Each of the 14 crystals that contain aluminium in the table was calculated with rSCAN using VASP, and the columns give their formation energy, volume per atom and band gap.

<table>
<tr><th>crystal</th><th>structure</th><th>formation energy (eV/atom)</th><th>volume per atom (Å³)</th><th>band gap (eV)</th></tr>
<tr><td>Y2ScAlO6</td><td>R-3</td><td>-3.75</td><td>11.285</td><td>4.98</td></tr>
<tr><td>YAl2N3</td><td>P-3m1</td><td>-1.42</td><td>10.272</td><td>0.94</td></tr>
<tr><td>AlBN2</td><td>Cm</td><td>-1.19</td><td>8.065</td><td>4.96</td></tr>
<tr><td>ScAlIn2N4</td><td>Pm</td><td>-0.91</td><td>13.848</td><td>1.61</td></tr>
<tr><td>Al2CoNi</td><td>P4/mmm</td><td>-0.63</td><td>11.535</td><td>0.00</td></tr>
<tr><td>Al2NiCu</td><td>Heusler</td><td>-0.46</td><td>12.210</td><td>0.00</td></tr>
<tr><td>Al4Sb3As</td><td>P-43m</td><td>-0.34</td><td>27.761</td><td>1.09</td></tr>
<tr><td>Al5Mo</td><td>P6_322</td><td>-0.28</td><td>15.114</td><td>0.00</td></tr>
<tr><td>Al3B2As3P2</td><td>R3m</td><td>-0.27</td><td>18.207</td><td>0.76</td></tr>
<tr><td>AlSb</td><td>wurtzite</td><td>-0.27</td><td>29.536</td><td>1.35</td></tr>
<tr><td>Al2NiAg</td><td>Heusler</td><td>-0.25</td><td>13.809</td><td>0.00</td></tr>
<tr><td>NbAl10W</td><td>P312</td><td>-0.22</td><td>15.513</td><td>0.00</td></tr>
<tr><td>AlInSbN</td><td>R3m</td><td>-0.11</td><td>21.623</td><td>0.00</td></tr>
<tr><td>AlPb3</td><td>Cu3Au type</td><td>0.20</td><td>28.503</td><td>0.00</td></tr>
</table>

The largest volume per atom in the table belongs to AlSb (29.536 Å³), the smallest to AlBN2 (8.065 Å³). As a rule, though not always, a crystal with a larger volume per atom also has a higher formation energy. Al4Sb3As and Al2NiAg go against this trend. Al4Sb3As has the larger volume per atom of the two (27.761 Å³ against 13.809 Å³), yet its formation energy, -0.34 eV/atom, is lower than that of Al2NiAg, -0.25 eV/atom. A further exception is found for AlSb and AlInSbN. The volume per atom of AlSb is larger (29.536 Å³ against 21.623 Å³), yet its formation energy is lower (-0.27 eV/atom against -0.11 eV/atom).